For 7 crystals that contain arsenic, the table gives Debye temperature and shear modulus as calculated with PBE in the unnamed code.

| crystal | structure | elastic Debye temperature (K) | shear modulus (GPa) |
|---|---|---|---|
| Al2AsP | Cm | 447.81 | 43.31 |
| Al5InSbAs3P2 | P1 | 354.87 | 36.05 |
| AlGaSbAs | R3m | 301.72 | 34.03 |
| GaInAs2 | Amm2 | 269.31 | 30.83 |
| In3AsP2 | P3m1 | 264.89 | 28.16 |
| Zr2AsP3S12 | Pm | 226.03 | 10.64 |
| KPd2As2 | P4/mmm | 212.53 | 19.78 |

In most cases, the crystals with the higher Debye temperature also have the higher shear modulus. Compare Zr2AsP3S12 with KPd2As2: Debye temperature 226.03 K against 212.53 K, shear modulus 10.64 GPa against 19.78 GPa. The Debye temperature of Zr2AsP3S12 is higher, and still its shear modulus is lower. At 447.81 K, the Debye temperature of Al2AsP is the highest in the table. At 212.53 K, that of KPd2As2 is the lowest. For the 3 crystals that contain aluminium, the mean Debye temperature is 368.13 K. For the rest it is 243.19 K.